The table below lists density and volume per atom for 12 crystals with the rutile structure. These are calculated values, obtained with PBE using VASP. The mean atomic mass in the table is not a calculated result. It follows directly from the formula.

| crystal | density (g/cm³) | volume per atom (Å³) | mean atomic mass (u) |
|---|---|---|---|
| SiC2 | 2.8 | 10.2 | 17.37 |
| BeRe2 | 15.8 | 13.3 | 127.14 |
| PbO2 | 8.9 | 14.8 | 79.73 |
| Be2Te | 3.7 | 21.7 | 48.54 |
| NaBe2 | 1.0 | 22.0 | 13.67 |
| As2Se | 5.1 | 24.9 | 76.27 |
| Sr2O | 4.0 | 26.6 | 63.75 |
| TiTe2 | 5.9 | 28.7 | 101.02 |
| SnSe2 | 5.3 | 29.0 | 92.22 |
| ZnTl2 | 8.7 | 30.2 | 158.05 |
| Tl2Se | 4.5 | 59.4 | 162.58 |
| CsTl2 | 4.7 | 63.9 | 180.56 |

Crystals with a larger volume per atom tend to have a higher mean atomic mass as well, though this is a tendency rather than a strict rule. Sr2O and BeRe2 are a case where the trend breaks. Although Sr2O has the larger volume per atom, at 26.6 Å³ versus 13.3 Å³, its mean atomic mass is lower, at 63.75 u versus 127.14 u. Looking at the volume per atom, the range runs from 10.2 Å³ for SiC2 up to 63.9 Å³ for CsTl2.